### Crystals of space group Imm2: volume per atom and Young's modulus

We take 16 crystals of space group Imm2 and compare their volume per atom and Young's modulus, calculated with SevenNet-0 using SevenNet. No calculation is needed for the mean atomic mass, since the formula fixes it.

| crystal | volume per atom (Å³) | Young's modulus (GPa) | mean atomic mass (u) |
|---|---|---|---|
| HfSiGeSnO8 | 10.689 | 286.7 | 43.8 |
| Nb2PbS | 19.365 | 72.3 | 106.3 |
| Si3Ge5Sn2 | 24.631 | 45.2 | 68.5 |
| AlGa4As5 | 23.733 | 72.1 | 68.0 |
| Ga5As4P | 23.108 | 73.3 | 67.9 |
| MnCoSn2 | 18.192 | 97.0 | 87.8 |
| SiC | 10.501 | 220.4 | 20.0 |
| Ti2Mo2CN | 12.678 | 252.5 | 52.3 |
| ZrTiCrN3 | 10.416 | 251.5 | 38.9 |
| Al5Sb2As3 | 25.875 | 64.5 | 60.3 |
| Ga5Sb4As | 28.679 | 45.9 | 91.1 |
| Nb2VSnO8 | 12.228 | 156.2 | 40.3 |
| FeCoNi | 11.083 | 117.8 | 57.8 |
| W2MoN3 | 10.389 | 267.7 | 84.3 |
| HfTaCrN3 | 10.635 | 91.8 | 75.6 |
| YScInN3 | 13.164 | 206.1 | 48.5 |

The volume per atom spans from W2MoN3, at 10.389 Å³, to Ga5Sb4As, at 28.679 Å³. Crystals with a larger volume per atom tend to have a lower Young's modulus, though not in every case. Ti2Mo2CN breaks this: its volume per atom is larger than that of HfTaCrN3, 12.678 Å³ against 10.635 Å³, yet its Young's modulus is higher, 252.5 GPa against 91.8 GPa.